For 11 crystals that contain oxygen, the maximum atomic spin moments listed here were obtained from calculations with MS2, carried out in VASP. Before these calculations, the structures were relaxed with a different method, PBE. It should be understood that the mean atomic mass follows from the formula and is not a calculated result.

```
crystal            mean atomic mass (u)  max. spin moment of an atom (μB)
Mg4MnO5 (R-3m)                     23.2                               4.5
NiH4BrClO2 (Cm)                    23.3                               1.6
VO2 (P4_2/mnm)                     27.6                               1.1
VO2 (Imma)                         27.6                               1.1
Cr3SnO8 (Pmmm)                     33.6                               2.3
NbV2MoO8 (Cmmm)                    34.9                               1.5
ScFe2RuO6 (R3)                     35.4                               1.0
HfTiMo2O8 (Pmmm)                   45.5                               1.7
Sr2LaFeO6 (R-3)                    46.6                               2.4
GdScO3 (Pnma)                      50.0                               6.8
Ba2ZnReO6 (Fm-3m)                  62.2                               0.8
```

- Of the crystals in the table, GdScO3 has the largest maximum atomic spin moment, at 6.8 μB, and Ba2ZnReO6 the smallest, at 0.8 μB.
- Within this set of crystals, the maximum atomic spin moment shows no evident dependence on the mean atomic mass.
- Although the mean atomic mass of Mg4MnO5 (23.2 u) is close to that of NiH4BrClO2 (23.3 u), their maximum atomic spin moments differ markedly: 4.5 μB against 1.6 μB.